For 13 crystals of space group Im-3m that contain fluorine, the table reports the volumes per atom, computed at the PBE level in VASP. Unlike the other columns, the mean atomic mass is obtained from the formula alone.

```
crystal  mean atomic mass (u)  volume per atom (Å³)
Sn4F                     98.8                 25.89
Zr4F                     76.8                 21.24
PbF6                     45.9                 17.15
ScF6                     22.7                 16.50
Al3HgF4                  44.7                 15.65
Si3F                     25.8                 14.98
Zn4F3                    45.5                 14.61
Li4F                      9.4                 14.55
CdF4                     37.7                 14.42
Co4F                     50.9                 12.98
Na3F4                    20.7                 12.80
CaB3F4                   18.6                 12.05
LiF3                     16.0                 10.58
```

Crystals with a higher mean atomic mass tend to have a larger volume per atom as well, although the relation is not strict. Co4F and ScF6 run against the tendency: with a mean atomic mass of 50.9 u against 22.7 u, Co4F has the higher mean atomic mass, whereas its volume per atom, 12.98 Å³ against 16.50 Å³, is smaller. Of the crystals listed, Sn4F has the largest volume per atom (25.89 Å³) and LiF3 the smallest (10.58 Å³).